### Computed lattice parameter a, formation energy and lattice parameter b for crystals of space group Aem2 that contain selenium

This table covers 12 crystals of space group Aem2 that contain selenium. For each crystal it gives the lattice parameter a, formation energy and lattice parameter b. The values come from calculations with r2SCAN in VASP. Not every crystal here has been made. These calculations cannot tell which ones can be. Some are known only from calculations.

\begin{tabular}{lrrr}
\hline
crystal & a (Å) & formation energy (eV/atom) & b (Å) \\
\hline
BeCu2SnSe4 & 7.94 & -0.418 & 7.9459 \\
CdCu2SnSe4 & 8.26 & -0.384 & 8.3036 \\
Ga2CuAgSe4 & 8.12 & -0.508 & 8.0381 \\
ZnCd2HgSe2S2 & 8.38 & -0.649 & 8.2699 \\
CuAgHgSnSe4 & 8.32 & -0.248 & 8.3217 \\
CdCu2SnTeSe3 & 8.44 & -0.398 & 8.4121 \\
CdAg2SnTe2Se2 & 8.90 & -0.265 & 9.0316 \\
CdAg2SnSe2S2 & 8.44 & -0.343 & 8.4623 \\
ZnCu2GeSe4 & 7.92 & -0.436 & 7.9295 \\
ZnIn2Se4 & 8.13 & -0.743 & 8.1378 \\
Ag2HgGeTe3Se & 8.84 & -0.151 & 8.9268 \\
ZrZnCu2Se4 & 7.95 & -0.704 & 8.1557 \\
\hline
\end{tabular}

No crystal in the table has a formation energy above that of Ag2HgGeTe3Se, which is -0.151 eV/atom. No crystal has one below that of ZnIn2Se4, which is -0.743 eV/atom. Crystals with a higher formation energy mostly have a larger lattice parameter b as well. An exception is BeCu2SnSe4. Its formation energy of -0.418 eV/atom is higher than the -0.649 eV/atom of ZnCd2HgSe2S2. Its lattice parameter b of 7.9459 Å is smaller than the 8.2699 Å of ZnCd2HgSe2S2. 4 crystals in the table contain zinc. Their mean formation energy is -0.633 eV/atom. The mean for the others is -0.339 eV/atom.